Point defects in crystals that contain zinc: maximum atomic spin moment, maximum gap near the Fermi level and defect formation energy

Listed here are 12 point defects in crystals that contain zinc together with their maximum atomic spin moment, maximum gap near the Fermi level and defect formation energy. The values come from PBEsol calculations run in SIESTA 5.4.2.

```
crystal     crystal structure                                                                      defect  max. spin moment of an atom (μB)  max. gap near the Fermi level (eV)  defect formation energy (eV)
TiZnO3                    R-3                                                Ti vacancy, cell of 39 atoms                              0.54                                 2.7                          14.8
MgZnAl4O8               F-43m                                                Al vacancy, cell of 27 atoms                              0.47                                 3.8                          12.2
Zn2GeSnO6                  R3                                                Ge vacancy, cell of 39 atoms                              0.38                                 1.5                          10.6
MgZnGe2O6                  R3                                  Ge vacancy (site 1 of 2), cell of 39 atoms                              0.54                                 2.6                          10.6
MgZnO2                   P3m1                                                Mg vacancy, cell of 35 atoms                              0.30                                 1.9                           8.8
ZnGa2O4                spinel                                                Zn vacancy, cell of 27 atoms                              0.42                                 2.4                           6.9
Mg2ZnO3                    Cc                                                Zn vacancy, cell of 35 atoms                              0.42                                 2.4                           6.7
ZnCdSn2O6                  R3                                                Zn vacancy, cell of 39 atoms                              0.17                                 1.4                           6.7
MgZn3O4                  Amm2                                  Zn vacancy (site 1 of 2), cell of 31 atoms                              0.35                                 1.4                           6.2
MgZn4O5                    Cm                                  Zn vacancy (site 3 of 4), cell of 29 atoms                              0.30                                 1.5                           6.2
Zn3CdSn2O8                 Pm                                  Zn vacancy (site 1 of 3), cell of 27 atoms                              0.00                                 1.2                           5.2
ZnS                      Imm2  H interstitial, +0.75% biaxial strain in the (110) plane, cell of 33 atoms                              0.33                                 1.8                           2.4
```

On average, the maximum atomic spin moment is 0.18 μB for the 3 crystals that contain tin, and 0.41 μB for the rest. Crystals with a larger maximum gap near the Fermi level tend to have a larger maximum atomic spin moment as well. For the Mg vacancy in MgZnO2 and the Ge vacancy in Zn2GeSnO6, the relation is reversed. The maximum gap near the Fermi level of the Mg vacancy in MgZnO2 is larger (1.9 eV against 1.5 eV), but its maximum atomic spin moment is smaller (0.30 μB against 0.38 μB).